# Maximum shift of a host atom and maximum atomic spin moment computed for a set of point defects in crystals that contain selenium

The table lists the maximum shift of a host atom and maximum atomic spin moment of 7 point defects in crystals that contain selenium, calculated with PBEsol in Quantum ESPRESSO 7.5.

```
crystal	crystal structure	defect	max. shift of a host atom (Å)	max. spin moment of an atom (μB)
Pb5Se2S3	R-3m	Pb vacancy (site 2 of 3), cell of 29 atoms	0.15	0.00
NbCu3Se2S2	Cmm2	Nb vacancy, cell of 31 atoms	0.21	0.09
BaSe	rock salt	H interstitial, cell of 33 atoms	0.06	0.37
Rb4TiSe4	P-43m	Ti vacancy, cell of 35 atoms	0.71	0.52
Cr2CdSe4	spinel	Cd-on-Cr antisite, cell of 28 atoms	0.26	2.78
Fe2Se3O9	P6_3/m	Fe vacancy, cell of 27 atoms	0.90	3.52
Mn3Te2Se	P-3m1	Te-on-Mn antisite (next to 6 Te), cell of 24 atoms	0.26	3.82
```

Of all entries, the maximum atomic spin moment of the Te-on-Mn antisite in Mn3Te2Se was largest (3.82 μB), and that of the Pb vacancy in Pb5Se2S3 was smallest (0.00 μB). As a tendency, the maximum shift of a host atom was larger for crystals with a larger maximum atomic spin moment. One exception was the Te-on-Mn antisite in Mn3Te2Se: its maximum atomic spin moment was larger than that of the Ti vacancy in Rb4TiSe4 (3.82 μB against 0.52 μB), yet its maximum shift of a host atom was smaller (0.26 Å against 0.71 Å).